**Calculated maximum gap near the Fermi level and substitution energy of aluminium-doped crystals**

The values in the table come from PBEsol calculations in Quantum ESPRESSO and give the maximum gap near the Fermi level and substitution energy of 13 aluminium-doped crystals.

| crystal | crystal structure | defect | max. gap near the Fermi level (eV) | substitution energy (eV) |
|---|---|---|---|---|
| SiGe | Cm | Al-doped, cell of 32 atoms | 0.397 | 0.56 |
| Si3Ge3N8 | C2 | Al-doped, cell of 28 atoms | 2.996 | −1.19 |
| ScGa2InO6 | R3 | Al-doped, cell of 40 atoms | 2.877 | −2.81 |
| Mg3Zn2O5 | R-3m | Al-doped, cell of 40 atoms | 2.334 | −1.59 |
| ScGaIn2O6 | R3 | Al-doped, cell of 40 atoms | 2.480 | −2.75 |
| LiTi2InO6 | R3 | Al-doped, cell of 40 atoms | 3.337 | −3.08 |
| Mg4ZnCdO6 | P-3m1 | Al-doped, cell of 48 atoms | 2.172 | −2.09 |
| Si5SnC6 | Pm | Al-doped, cell of 24 atoms | 0.978 | 1.52 |
| SnC | wurtzite | Al-doped, cell of 36 atoms | 1.141 | −0.58 |
| MgZnO2 | Amm2 | Al-doped, cell of 24 atoms | 1.657 | −1.53 |
| Ga3InO6 | R3 | Al-doped, cell of 40 atoms | 2.247 | −2.72 |
| Y2ScGaN4 | R-3m | Al-doped, cell of 32 atoms | 0.707 | 1.61 |
| Si3Ge5 | R3m | Al-doped, cell of 32 atoms | 0.299 | 0.44 |

The substitution energy ranges from −3.08 eV for Al-doped LiTi2InO6 to 1.61 eV for Al-doped Y2ScGaN4. Where the maximum gap near the Fermi level is larger, the substitution energy is mostly lower. An exception is Al-doped Si3Ge3N8: its maximum gap near the Fermi level of 2.996 eV is larger than that of Al-doped Ga3InO6 (2.247 eV), while its substitution energy of −1.19 eV is higher than that of Al-doped Ga3InO6 (−2.72 eV).

The energies given are for neutral defects whose atoms are exchanged with the pure elements.